The table below lists the Debye temperature, electron–phonon coupling constant, elastic constant C12 and Young's modulus of 6 crystals that contain tellurium, calculated with PBEsol in the unnamed plane-wave code.

```
crystal  structure  elastic Debye temperature (K)  electron–phonon coupling λ  C12 (GPa)  Young's modulus (GPa)
PdTe2    CdI2 type                            217                         0.5      53.79                     77
Sc2GeTe       R-3m                            328                         0.1      42.43                    106
PdPtTe4      P-3m1                            217                         0.5      51.73                     86
ZrTe     NiAs type                            336                         0.2      65.29                    164
Sc2TeSe       R-3m                            306                         0.4      51.22                     97
PtTe2    CdI2 type                            224                         0.3      54.56                     99
```

Crystals with a higher Young's modulus tend to have a smaller electron–phonon coupling constant. The comparison of ZrTe with Sc2GeTe departs from the trend: the Young's modulus is 164 GPa for ZrTe and 106 GPa for Sc2GeTe, but the electron–phonon coupling constant is 0.2 and 0.1, so ZrTe has the larger value.